Calculations with GPAW 26.7.0 at the LDA level yielded the Young's modulus, density of states near the Fermi level and elastic constant C11 reported below for 8 crystals that contain iridium.

```
crystal,structure,Young's modulus (GPa),DOS within 0.2 eV of the Fermi level (states/eV per atom),C11 (GPa)
Hg2Ir,P4/mmm,149.88,0.4,248.44
HfIr,P4/mmm,189.00,0.7,317.92
Al2CoIr,P4/mmm,323.47,0.4,371.93
CuIr,P4/mmm,232.65,1.4,427.33
NbIr,P4/mmm,316.40,0.8,487.39
CuIr,WC type,273.61,1.1,495.84
NbRhIr2,P4/mmm,521.58,0.4,556.47
VIr,P4/mmm,370.28,1.1,569.38
```

In general, a higher Young's modulus goes along with a higher elastic constant C11 in this set. Not all pairs follow the trend. For Al2CoIr, the Young's modulus is higher than for CuIr (WC type) (323.47 GPa against 273.61 GPa), while the elastic constant C11 of Al2CoIr (371.93 GPa) is lower than that of CuIr (WC type) (495.84 GPa). The highest Young's modulus in the table is found for NbRhIr2, at 521.58 GPa, and the lowest for Hg2Ir, at 149.88 GPa.